Table of ionisation energy and electron affinity: single layers that contain oxygen

I used Quantum ESPRESSO with PBE+D3(BJ) to calculate the ionisation energy and electron affinity of the 12 single layers that contain oxygen in this table.

\begin{tabular}{lrr}
\hline
crystal & ionisation energy (eV) & electron affinity (eV) \\
\hline
In2Cd2O5 & 7.7 & 6.8 \\
CuAuO4F2 & 7.0 & 5.9 \\
CuSiO3 & 6.2 & 5.8 \\
SnO2 & 8.4 & 5.8 \\
HgSO4 & 7.4 & 5.1 \\
AgNO2 & 6.3 & 5.0 \\
AgSO3F & 6.8 & 4.5 \\
LaBiS2O & 5.2 & 4.3 \\
Tl2O & 4.8 & 3.8 \\
MgSn2O3 & 4.9 & 2.5 \\
Si3As2O9 & 6.8 & 1.5 \\
AlHO2 & 5.7 & 1.4 \\
\hline
\end{tabular}

As a rule in this table, a larger electron affinity goes together with a higher ionisation energy. I note LaBiS2O against Si3As2O9 as an exception: the electron affinity is 4.3 eV vs. 1.5 eV, so the electron affinity of LaBiS2O is larger, while its ionisation energy, 5.2 eV, is lower than the 6.8 eV I get for Si3As2O9.